Films with (11-20) faces that contain phosphorus: band gap and ionisation energy

For 7 films with (11-20) faces that contain phosphorus, the band gap and ionisation energy were computed at the optB88-vdW level with SIESTA. The table gives the results. All crystals entered the calculations in structures previously relaxed with PBEsol.

| crystal | crystal structure | film | band gap (eV) | ionisation energy (eV) |
|---|---|---|---|---|
| GaP(11-20) | wurtzite | 15.3 Å | 1.390 | 5.3 |
| GaInSbP(11-20) | R3m | 8.4 Å | 0.902 | 4.8 |
| GaBP2(11-20) | P3m1 | 7.0 Å | 1.004 | 5.2 |
| MgZnPI(11-20) | P3m1 | 6.4 Å | 1.742 | 5.2 |
| MgZn2P2(11-20) | – | 8 Å, Zn at the surface | 1.006 | 4.7 |
| MgZnCdP2(11-20) | – | 8 Å, Cd at the surface | 0.406 | 4.4 |
| GaIn2P3(11-20) | P3m1 | 10.1 Å | 1.101 | 5.2 |

Crystals with a larger band gap mostly have a higher ionisation energy as well. An exception appears between MgZnPI(11-20) (band gap 1.742 eV, ionisation energy 5.2 eV) and GaP(11-20) (band gap 1.390 eV, ionisation energy 5.3 eV). The band gap is larger for MgZnPI(11-20), but its ionisation energy is lower. The band gap spans from 0.406 eV for MgZnCdP2(11-20) to 1.742 eV for MgZnPI(11-20).